**Formation energy, volume per atom and density of states near the Fermi level, calculated for crystals of four elements**

The table gives formation energy, volume per atom and density of states near the Fermi level for 10 crystals of four elements, calculated with LDA in GPAW.

| crystal | structure | formation energy (eV/atom) | volume per atom (Å³) | DOS within 0.2 eV of the Fermi level (states/eV per atom) |
|---|---|---|---|---|
| Si3GeSnC3 | Pm | 0.27 | 13.613 | 0.112 |
| Cu2AgAuSn2 | I4mm | -0.06 | 17.224 | 0.303 |
| Ni4AgAuSn4 | Pm | -0.24 | 16.097 | 0.357 |
| Al4Ni2AgRu | P4/mmm | -0.50 | 12.761 | 0.464 |
| Ti2GeSnC2 | P3m1 | 0.22 | 15.889 | 0.468 |
| Ti3Pd3Si2Ge | P-62m | -0.84 | 14.447 | 0.530 |
| La2GaCdAg4 | R-3m | -0.27 | 21.070 | 0.541 |
| TiNbSiGe | Pm | -0.62 | 15.051 | 0.558 |
| Ti4ZnSnN2 | P-6m2 | -1.29 | 13.036 | 0.559 |
| ZnAu2SnO4 | P-3m1 | -0.91 | 13.355 | 0.602 |

The highest formation energy is that of Si3GeSnC3, at 0.27 eV/atom, and the lowest is that of Ti4ZnSnN2, at -1.29 eV/atom. A higher formation energy tends to go with a lower density of states near the Fermi level, with some exceptions. The tendency fails for Ti2GeSnC2 and Ni4AgAuSn4: formation energy 0.22 eV/atom against -0.24 eV/atom, density of states near the Fermi level 0.468 states/eV per atom against 0.357 states/eV per atom. The crystal with the higher formation energy, Ti2GeSnC2, has the higher density of states near the Fermi level.